Shear modulus, Debye temperature and longitudinal speed of sound of crystals that contain zinc

We look at 18 crystals that contain zinc. The table gives their shear modulus, Debye temperature and longitudinal speed of sound. The values were calculated in MACE with MACE-MPA-0.

| crystal | structure | shear modulus (GPa) | elastic Debye temperature (K) | longitudinal speed of sound (km/s) |
|---|---|---|---|---|
| Li6ZnCd | R-3m | 9.53 | 245 | 3.5 |
| Na4ZnCdS4 | I222 | 11.54 | 235 | 3.9 |
| Zn3CdHg2Se6 | Cm | 16.74 | 185 | 3.4 |
| MgZnCd2Se2S2 | P3m1 | 17.02 | 225 | 4.1 |
| Zn2Cd2Te2SeS | Pmm2 | 17.13 | 198 | 3.6 |
| MgZn2Te2Se | Cm | 18.12 | 214 | 3.8 |
| ZnNiSeS | Cm | 21.17 | 256 | 4.3 |
| Zn3Te2Se | Imm2 | 22.16 | 225 | 3.8 |
| Ca3ZnO4 | P-43m | 23.05 | 357 | 5.8 |
| Zn2GaAgS4 | Aem2 | 24.25 | 288 | 4.8 |
| ZnSe | wurtzite | 25.91 | 263 | 4.3 |
| CaZn6O7 | Imm2 | 33.36 | 370 | 5.7 |
| ZnBeSi2As4 | I-42m | 37.09 | 355 | 5.4 |
| Zn3TeO6 | R3 | 38.47 | 374 | 5.6 |
| Ca10ZnCdO12 | C2/m | 60.15 | 544 | 6.9 |
| Zn3Ni12Ge | Im-3m | 66.36 | 406 | 5.3 |
| Mg3ZnO4 | Pm-3m | 99.88 | 744 | 8.2 |
| Zn4Si3GeN8 | P1 | 105.36 | 682 | 8.0 |

Sort the crystals by shear modulus. The Debye temperature then mostly grows as well. So a higher shear modulus tends to mean a higher Debye temperature. Not every pair follows the trend. Take Zn2Cd2Te2SeS and Li6ZnCd, with a shear modulus of 17.13 GPa and 9.53 GPa. The Debye temperature values are 198 K and 245 K. So the Debye temperature of Zn2Cd2Te2SeS is lower, against the trend.